Calculated density of states near the Fermi level, mean nearest-neighbour distance and work function for films with (100) faces that contain phosphorus

Calculated density of states near the Fermi level, mean nearest-neighbour distance and work function for 18 films with (100) faces that contain phosphorus (PBEsol, VASP).

```
crystal         crystal structure                    film  DOS within 0.2 eV of the Fermi level (states/eV per atom)  mean nearest-neighbour distance (Å)  work function (eV)
CoP(100)                     Pnma                   7.5 Å                                                       0.64                                2.179               5.159
NiSi2P3(100)                 Imm2                   5.2 Å                                                       0.54                                2.205               5.147
CrP(100)                        –   8 Å, P at the surface                                                       0.97                                2.284               4.968
MnP(100)                     Pnma                   7.7 Å                                                       0.86                                2.258               4.897
Ru2AsP(100)                Pmn2_1                   8.0 Å                                                       0.65                                2.330               4.850
TaNbAsP(100)                 Imm2                   5.0 Å                                                       0.72                                2.474               4.708
W3SbP2(100)                     –  8 Å, Sb at the surface                                                       0.64                                2.511               4.707
CrP2(100)                       –  7 Å, Cr at the surface                                                       0.58                                2.296               4.695
WP2(100)                     C2/m                  11.1 Å                                                       0.44                                2.402               4.687
CrWP4(100)                      –   7 Å, W at the surface                                                       0.55                                2.346               4.625
In2SbP(100)                     –  12 Å, P at the surface                                                       0.55                                2.807               4.470
ZrNiP2(100)                P4/nmm                   5.4 Å                                                       0.66                                2.362               4.398
In5Sb3P2(100)                   –  14 Å, P at the surface                                                       0.50                                2.817               4.353
Nb2MnCrP2(100)             Pmn2_1                   5.3 Å                                                       0.86                                2.387               4.328
CeRh2P2(100)               P4/nmm                   8.2 Å                                                       1.18                                2.436               4.013
KNi2Sb2P2(100)               Immm                   6.3 Å                                                       0.58                                2.385               3.927
BaNi2AsP(100)                I4mm                   7.9 Å                                                       0.84                                2.414               3.695
Sr2CdSnP2(100)                  –  9 Å, Cd at the surface                                                       0.44                                2.593               3.692
```

No clear trend links the density of states near the Fermi level to the mean nearest-neighbour distance here. For WP2(100) and BaNi2AsP(100) the mean nearest-neighbour distance is almost equal (2.402 Å, 2.414 Å), while the density of states near the Fermi level is 0.44 states/eV per atom for the first and 0.84 states/eV per atom for the second.